Given below: minimum optical phonon frequency and elastic constant C11 of 18 crystals of four elements. All values were calculated with SevenNet-0+D3(BJ), using SevenNet 0.13.0.

| crystal | structure | min. optical phonon at Γ (cm⁻¹) | C11 (GPa) |
|---|---|---|---|
| Ba2TaAlO6 | P4/mmm | 99.45 | 298.15 |
| BaTaNO2 | P4mm | 116.29 | 340.63 |
| SrZnNF | P4/nmm | 53.20 | 126.09 |
| Al4TeSeS2 | P3m1 | 22.96 | 51.34 |
| BiSbTeSe2 | R-3m | 17.21 | 67.92 |
| InCdBiTe | R3m | 28.80 | 49.96 |
| Cs4TaBiF12 | P-3m1 | −31.06 | 24.96 |
| NaZr2BiO6 | P4/mmm | −174.04 | 287.81 |
| VCr2AlO6 | R3 | 188.56 | 288.52 |
| K2CaH2I2 | P4/mmm | 31.31 | 33.23 |
| Y6ScInN8 | R-3m | 50.14 | 274.17 |
| SrZrI2O2 | P4mm | 55.07 | 121.83 |
| GaTlBi2O6 | P-6m2 | 25.19 | 155.65 |
| AlInCdO4 | R3m | 65.00 | 198.00 |
| In2Sb2Te5Se | R3m | 11.90 | 57.54 |
| AlGa2InO6 | P-3m1 | 93.51 | 265.59 |
| ScGa2InO6 | R3 | 145.10 | 301.96 |
| Mg2GaAgSe4 | I-42m | 37.56 | 62.62 |

Range of the minimum optical phonon frequency: from −174.04 cm⁻¹ for NaZr2BiO6 to 188.56 cm⁻¹ for VCr2AlO6. The minimum optical phonon frequency tends to be higher where the elastic constant C11 is higher. This does not hold for NaZr2BiO6 and Mg2GaAgSe4. The elastic constant C11 of NaZr2BiO6, 287.81 GPa, exceeds the 62.62 GPa of Mg2GaAgSe4, but the minimum optical phonon frequency of NaZr2BiO6 is lower: −174.04 cm⁻¹ against 37.56 cm⁻¹. The elastic constant C11 of NaZr2BiO6, 287.81 GPa, is close to that of VCr2AlO6, 288.52 GPa. Their minimum optical phonon frequencies, −174.04 cm⁻¹ and 188.56 cm⁻¹, are not. Mean minimum optical phonon frequency: −26.78 cm⁻¹ for the 5 crystals that contain bismuth, 74.62 cm⁻¹ for the rest. In the table of phonon frequencies, a negative value stands for an imaginary frequency. Such a mode indicates that the structure, as given, is not stable. These calculations do not show whether all of these crystals can be made. Some of them exist only on paper.